For 8 crystals that contain oxygen, the density, volume per atom and formation energy were calculated with SevenNet-0, using SevenNet 0.13.0, and are listed below. The mean atomic mass follows from the chemical formula and is not a result of the calculations.

```
crystal             density (g/cm³)  mean atomic mass (u)  volume per atom (Å³)  formation energy (eV/atom)
ZrSi2O6 (C222)                  2.5                  27.0                  17.7                      -2.933
SrCaZrSnO6 (F-43m)              5.1                  43.4                  14.1                      -2.689
ScInO3 (R-3)                    5.5                  41.6                  12.6                      -2.568
TaInO4 (P-4m2)                  8.6                  60.0                  11.5                      -2.218
SrAs2H4O8 (P-1)                 3.3                  24.6                  12.4                      -1.501
GaInO3 (R3m)                    6.1                  46.5                  12.7                      -1.457
YAuH2O4 (Pm)                    6.5                  44.0                  11.3                      -1.434
Nb4CO3 (Pmmm)                   7.7                  54.0                  11.6                      -1.171
```

In the table, the formation energy of Nb4CO3 (-1.171 eV/atom) is the highest, and that of ZrSi2O6 (-2.933 eV/atom) the lowest. Ordering the crystals by formation energy shows that the volume per atom is generally smaller where the formation energy is higher. Compared with TaInO4, GaInO3 has a higher formation energy (-1.457 eV/atom against -2.218 eV/atom) but a volume per atom that is larger (12.7 Å³ against 11.5 Å³). This pair runs against the tendency.